The table lists the work function and surface energy of 7 films with (11-20) faces. All values were calculated with PBE in Quantum ESPRESSO.

| crystal | crystal structure | film | work function (eV) | surface energy (J/m²) |
|---|---|---|---|---|
| MnCuSe2(11-20) | R-3m | 7.4 Å | 4.798 | 0.47 |
| GaInN2(11-20) | R-3m | 4.8 Å | 4.698 | 1.54 |
| AlCu(11-20) | R-3m | 9.7 Å | 4.303 | 1.10 |
| PdBi(11-20) | NiAs type | 13.0 Å | 4.274 | 0.67 |
| ZrRuN2(11-20) | R-3m | 10.0 Å | 4.011 | 2.67 |
| HfNbCN(11-20) | R3m | 4.8 Å | 3.710 | 2.94 |
| Hf3N2(11-20) | R3m | 9.6 Å | 3.541 | 2.21 |

The work function is largest for MnCuSe2(11-20) and smallest for Hf3N2(11-20). The values are 4.798 eV and 3.541 eV. In most cases, the work function is smaller where the surface energy is higher. This is a tendency, not a rule. One exception is GaInN2(11-20). It has a higher surface energy than PdBi(11-20) (1.54 J/m² against 0.67 J/m²), but its work function is larger (4.698 eV against 4.274 eV). The 4 crystals that contain nitrogen have a mean work function of 3.990 eV. The others have a mean of 4.458 eV.